### Crystals that contain cobalt: calculated mean nearest-neighbour distance and shear modulus

This table lists 7 crystals that contain cobalt together with their mean nearest-neighbour distance and shear modulus, each computed with PET-OMat-S as implemented in UPET 0.3.1.

| crystal | mean nearest-neighbour distance (Å) | shear modulus (GPa) |
|---|---|---|
| Co3W3Si2GeSn (Pm) | 2.3506 | 51.53 |
| Co2NiPd (Pmmm) | 2.4492 | 81.21 |
| Al8CoCu2Ru (I4/mmm) | 2.4665 | 30.86 |
| FeCoNiCu (Pmn2_1) | 2.4876 | 67.78 |
| Co3Ni2IrRu2 (Pmmm) | 2.5422 | 115.49 |
| CoIr2Ru (Cm) | 2.6301 | 127.14 |
| CoBi (NiAs type) | 2.6862 | 44.89 |

The mean nearest-neighbour distance and the shear modulus do not appear to be related in any systematic way here. Of the crystals considered, CoIr2Ru has the highest shear modulus, at 127.14 GPa, whereas Al8CoCu2Ru has the lowest, at 30.86 GPa.